Defect formation energy, maximum shift of a host atom, outward shift of the neighbours and gap between filled and empty levels computed for a set of point defects in crystals that contain selenium

We ran r2SCAN calculations in the unnamed code on 9 point defects in crystals that contain selenium and collected their defect formation energy, maximum shift of a host atom, outward shift of the neighbours and gap between filled and empty levels in the table below.

| crystal | crystal structure | defect | defect formation energy (eV) | max. shift of a host atom (Å) | mean outward shift of neighbours (Å) | gap between filled and empty levels (eV) |
|---|---|---|---|---|---|---|
| W2MoSeS5 | – | S-on-W antisite (next to 5 S and 1 Se), sheet, cell of 27 atoms | 6.1 | 0.1 | 0.06 | 0.4 |
| Zn4SeS3 | P3m1 | S vacancy (site 2 of 3), cell of 31 atoms | 4.2 | 0.6 | -0.19 | 1.6 |
| Zn5Se2S3 | R3m | S vacancy (site 3 of 3), cell of 29 atoms | 4.1 | 0.6 | -0.22 | 1.7 |
| InSbSe3 | – | In vacancy, sheet, cell of 34 atoms | 4.0 | 0.5 | -0.10 | 0.0 |
| Cd3HgTe2SeS | Cm | Se vacancy, cell of 31 atoms | 2.1 | 2.1 | -0.17 | 1.0 |
| CdCu2GeSe4 | I-42m | Ge-on-Cd antisite, cell of 32 atoms | 1.9 | 0.0 | 0.05 | 0.0 |
| Zn3Hg2Se5 | R3m | Se vacancy (site 2 of 5), cell of 29 atoms | 1.4 | 0.7 | -0.42 | 0.6 |
| Ge2SnTe2Se | Cm | Te-on-Ge antisite (site 2 of 2), cell of 24 atoms | 1.3 | 0.8 | 0.14 | 0.0 |
| Pb6Te2Se3S | P3m1 | S-on-Se antisite (site 1 of 3), cell of 48 atoms | 0.0 | 0.1 | -0.06 | 0.7 |

Of all the entries, the Te-on-Ge antisite in Ge2SnTe2Se has the largest outward shift of the neighbours, at 0.14 Å, and the Se vacancy in Zn3Hg2Se5 has the smallest, at -0.42 Å. The gap between filled and empty levels and the outward shift of the neighbours mostly move in opposite directions here, with a few crystals out of step.

An exception to watch for is the S-on-W antisite in W2MoSeS5. Its gap between filled and empty levels of 0.4 eV is above the 0.0 eV of the In vacancy in InSbSe3, and still its outward shift of the neighbours (0.06 Å) is larger than that of the In vacancy in InSbSe3 (-0.10 Å). The S vacancy in Zn4SeS3 and the Se vacancy in Zn3Hg2Se5 are another exception: the S vacancy in Zn4SeS3 has the larger gap between filled and empty levels (1.6 eV against 0.6 eV), yet its outward shift of the neighbours is larger (-0.19 Å against -0.42 Å). The mean outward shift of the neighbours is -0.28 Å among the 3 crystals that contain zinc and -0.01 Å among the rest.

All defects here are neutral. Their energies refer to atoms exchanged with the pure elements.